Using PBEsol as implemented in SIESTA, we computed the formation energy, lattice parameter a and lattice parameter b of 12 crystals of space group I2_12_12_1, and the table shows them side by side. The mean atomic mass is not a calculated result. It follows directly from the chemical formula.

| crystal | mean atomic mass (u) | formation energy (eV/atom) | a (Å) | b (Å) |
|---|---|---|---|---|
| ZnGeSeC | 57 | 0.2343 | 4.916 | 5.1383 |
| ZnSnBiP | 106 | 0.0604 | 5.887 | 6.0589 |
| ZnSnSbP | 84 | -0.0167 | 5.924 | 6.0023 |
| MgGeSbAs | 73 | -0.1063 | 6.156 | 6.3090 |
| AlGaBiAs | 95 | -0.1305 | 6.040 | 6.0453 |
| ZnSnAsP | 72 | -0.1375 | 5.721 | 5.7653 |
| MgGeAsP | 51 | -0.2434 | 5.843 | 5.9550 |
| InAgTeS | 96 | -0.2924 | 5.987 | 6.2901 |
| GaAgSeS | 72 | -0.4669 | 5.679 | 5.9792 |
| ScAlGa2P4 | 42 | -0.5241 | 5.544 | 5.6004 |
| ZnCdSeS | 72 | -0.6219 | 5.736 | 5.7413 |
| ZnCdSeO | 68 | -0.8668 | 5.212 | 5.4304 |

At the top stands MgGeSbAs, whose lattice parameter a of 6.156 Å is the largest in the table. At the other end lies ZnGeSeC, at 4.916 Å. A larger lattice parameter b generally goes with a larger lattice parameter a here, although individual crystals may not follow it. The rule does not hold for every pair. GaAgSeS has a larger lattice parameter b than ZnCdSeS (5.9792 Å against 5.7413 Å), yet a smaller lattice parameter a (5.679 Å against 5.736 Å). Among the 4 crystals that contain selenium, the mean lattice parameter a is 5.386 Å, compared with 5.888 Å among the others. No simple trend in lattice parameter a appears down the group: ZnSnAsP 5.721 Å, ZnSnSbP 5.924 Å, ZnSnBiP 5.887 Å.